The table lists the shear modulus and lattice parameter a of 12 crystals of space group Pmmm that contain platinum, as calculated with MACE-MPA-0 in MACE.

| crystal | shear modulus (GPa) | a (Å) |
|---|---|---|
| MnFe2Ni2Pt3 | 89.32 | 3.80 |
| MnCoPt2 | 88.10 | 2.79 |
| Mn2Ni3Pt3 | 95.03 | 3.72 |
| CoCu2Pt | 60.28 | 2.67 |
| Mn2FeNi12Pt | 92.48 | 3.59 |
| MnPd2Pt2Ru3 | 114.32 | 3.87 |
| Fe5Ni4Pt | 83.08 | 2.59 |
| Mn2Ni4PdPt | 86.19 | 3.70 |
| Fe2NiPt | 78.46 | 2.68 |
| MnFe2Ni7Pt2 | 102.32 | 3.67 |
| MnNi4Pd2Pt | 79.99 | 3.66 |
| FeNiPdPt | 83.22 | 3.67 |

Crystals with a larger lattice parameter a tend to have a higher shear modulus as well. An exception is found in MnFe2Ni2Pt3 and MnFe2Ni7Pt2: the lattice parameter a of MnFe2Ni2Pt3 is larger (3.80 Å against 3.67 Å), yet its shear modulus is lower (89.32 GPa against 102.32 GPa).

The lattice parameter a is nearly the same for MnFe2Ni7Pt2 (3.67 Å) and MnNi4Pd2Pt (3.66 Å), but the shear modulus differs clearly: 102.32 GPa against 79.99 GPa. The smallest lattice parameter a was calculated for Fe5Ni4Pt and the largest for MnPd2Pt2Ru3, with values of 2.59 Å and 3.87 Å respectively.